# Calculated band gap, maximum zone-centre phonon frequency without LO shift and volume per atom of crystals of space group P4/mmm that contain iodine

This table covers 10 crystals of space group P4/mmm that contain iodine. For each, it gives the band gap, maximum zone-centre phonon frequency without LO shift and volume per atom. We calculated them with PBEsol in the unnamed plane-wave code.

```
crystal    band gap (eV)  max. phonon at Γ, no LO shift (cm⁻¹)  volume per atom (Å³)
Ba2NaTlI6           2.39                                   133                56.940
CsKPb2I6            1.20                                   120                48.872
RbKPb2I6            1.19                                   121                48.802
RbTlPb2I6           1.31                                   123                48.010
KTlPb2I6            1.30                                   123                47.950
NaTlPb2I6           1.27                                   124                47.802
RbPbI2Br            1.18                                   103                45.818
SrCaSbI             0.00                                   167                34.465
LaSc2S4I            0.69                                   315                29.745
MgZr2IN3            0.00                                   652                15.169
```

The volume per atom tends to follow the band gap. When the band gap is larger, the volume per atom is mostly larger. An exception is RbTlPb2I6. Its band gap of 1.31 eV is larger than the 1.20 eV of CsKPb2I6. Its volume per atom of 48.010 Å³ is smaller than the 48.872 Å³ of CsKPb2I6. Along NaTlPb2I6 47.802 Å³, KTlPb2I6 47.950 Å³, RbTlPb2I6 48.010 Å³, only one element is replaced, each time by the next one down its group. Each step raises the volume per atom.

Calculated with PBEsol, band gaps tend to be smaller than measured values.